### Table of calculated outward shift of the neighbours and density of states near the Fermi level for point defects in crystals that contain titanium

For 8 point defects in crystals that contain titanium, the outward shift of the neighbours and density of states near the Fermi level were calculated with LDA. The calculations were performed with VASP 6.6.1, and the results are collected in the table.

```json
[
  {"crystal": "Ti3CN2", "crystal structure": "P2_1/m", "defect": "C vacancy, cell of 23 atoms", "mean outward shift of neighbours (Å)": 0.07, "DOS within 0.4 eV of the Fermi level (states/eV per atom)": 0.4},
  {"crystal": "Ti2CN", "crystal structure": "R-3m", "defect": "Ti vacancy, cell of 27 atoms", "mean outward shift of neighbours (Å)": 0.07, "DOS within 0.4 eV of the Fermi level (states/eV per atom)": 0.2},
  {"crystal": "TiNiSi2", "crystal structure": "P4/mmm", "defect": "Si-on-Ni antisite, cell of 32 atoms", "mean outward shift of neighbours (Å)": 0.05, "DOS within 0.4 eV of the Fermi level (states/eV per atom)": 0.5},
  {"crystal": "TiMoN2", "crystal structure": "P-6m2", "defect": "N vacancy, cell of 35 atoms", "mean outward shift of neighbours (Å)": 0.01, "DOS within 0.4 eV of the Fermi level (states/eV per atom)": 0.4},
  {"crystal": "ZrHf2TiSi8", "crystal structure": "Pm", "defect": "Zr-on-Hf antisite (site 2 of 2), cell of 24 atoms", "mean outward shift of neighbours (Å)": 0.01, "DOS within 0.4 eV of the Fermi level (states/eV per atom)": 0.3},
  {"crystal": "TiMnCo2", "crystal structure": "Heusler", "defect": "Ti-on-Mn antisite, cell of 32 atoms", "mean outward shift of neighbours (Å)": -0.02, "DOS within 0.4 eV of the Fermi level (states/eV per atom)": 0.8},
  {"crystal": "TiNbCo4", "crystal structure": "F-43m", "defect": "Co-on-Ti antisite, cell of 24 atoms", "mean outward shift of neighbours (Å)": -0.04, "DOS within 0.4 eV of the Fermi level (states/eV per atom)": 1.4},
  {"crystal": "Ti4NbIr2Re", "crystal structure": "R-3m", "defect": "Ti vacancy (14-fold site), cell of 31 atoms", "mean outward shift of neighbours (Å)": -0.18, "DOS within 0.4 eV of the Fermi level (states/eV per atom)": 0.6}
]
```

When the crystals are divided according to whether they contain nitrogen, the mean outward shift of the neighbours is 0.05 Å for the 3 that do and -0.04 Å for those that do not. In general, a higher density of states near the Fermi level is accompanied by a smaller outward shift of the neighbours. An exception to this trend is the C vacancy in Ti3CN2: its density of states near the Fermi level is higher than that of the Zr-on-Hf antisite in ZrHf2TiSi8 (0.4 states/eV per atom vs 0.3 states/eV per atom), yet its outward shift of the neighbours is larger (0.07 Å vs 0.01 Å).